Using LDA in CP2K 2026.2, the maximum zone-centre phonon frequency without LO shift, minimum optical phonon frequency and band gap were calculated for 14 crystals of space group P-4m2, and the results are tabulated below. Mean atomic masses are taken from the formulae, not from the calculations.

```
crystal     max. phonon at Γ, no LO shift (cm⁻¹)  mean atomic mass (u)  min. optical phonon at Γ (cm⁻¹)  band gap (eV)
Hg2TeS                                     224.2                140.21                               18            0.0
ZnPbTe2                                    167.1                131.94                               29            0.0
Al2GaInSb4                                 332.4                 90.69                               41            0.5
AlGa3Sb4                                   338.0                 90.40                               47            0.4
Al3InAs4                                   382.4                 61.93                               57            1.3
Zn3CdO4                                    541.1                 46.57                               65            0.2
Si5Sn3                                     440.9                 62.07                               65            0.2
GeSn2C                                     491.5                 80.52                               82            0.0
ZnCdO2                                     515.7                 52.45                               94            0.0
GaInN2                                     626.8                 53.14                              146            0.4
Ni2NCl                                     758.5                 41.71                              153            0.0
AlBP2                                      679.7                 24.93                              189            0.5
YScN2                                      596.0                 40.47                              208            1.7
TiSiC2                                     780.2                 24.99                              266            0.2
```

The highest maximum zone-centre phonon frequency without LO shift belongs to TiSiC2 and the lowest maximum zone-centre phonon frequency without LO shift to ZnPbTe2. Where the minimum optical phonon frequency is higher, the maximum zone-centre phonon frequency without LO shift is mostly higher too. For YScN2 and Ni2NCl the order is different: YScN2 has the higher minimum optical phonon frequency (208 cm⁻¹ versus 153 cm⁻¹), while its maximum zone-centre phonon frequency without LO shift (596.0 cm⁻¹) is lower than that of Ni2NCl (758.5 cm⁻¹). Averaged over the 3 crystals that contain nitrogen, the maximum zone-centre phonon frequency without LO shift is 660.4 cm⁻¹. The remaining crystals average 444.8 cm⁻¹. Band gaps from LDA typically fall short of measured values.